The following table gives calculated lattice parameter a, band gap and formation energy for 7 crystals of space group Cmmm that contain oxygen. The calculations used SCAN and were carried out with VASP.

| crystal | a (Å) | band gap (eV) | formation energy (eV/atom) |
|---|---|---|---|
| SnSiO4 | 6.2387 | 2.948 | −2.31 |
| AlWO4 | 6.3201 | 0.000 | −2.69 |
| TiSiO4 | 6.2176 | 1.447 | −3.11 |
| HfGeO4 | 6.4755 | 2.199 | −2.81 |
| SiPbO4 | 6.4266 | 0.539 | −1.72 |
| GePbO4 | 6.6034 | 0.000 | −1.30 |
| TiCO4 | 5.9936 | 0.000 | −1.14 |

The lattice parameter a ranges from 5.9936 Å for TiCO4 to 6.6034 Å for GePbO4. These data do not suggest a clear dependence of the lattice parameter a on the band gap.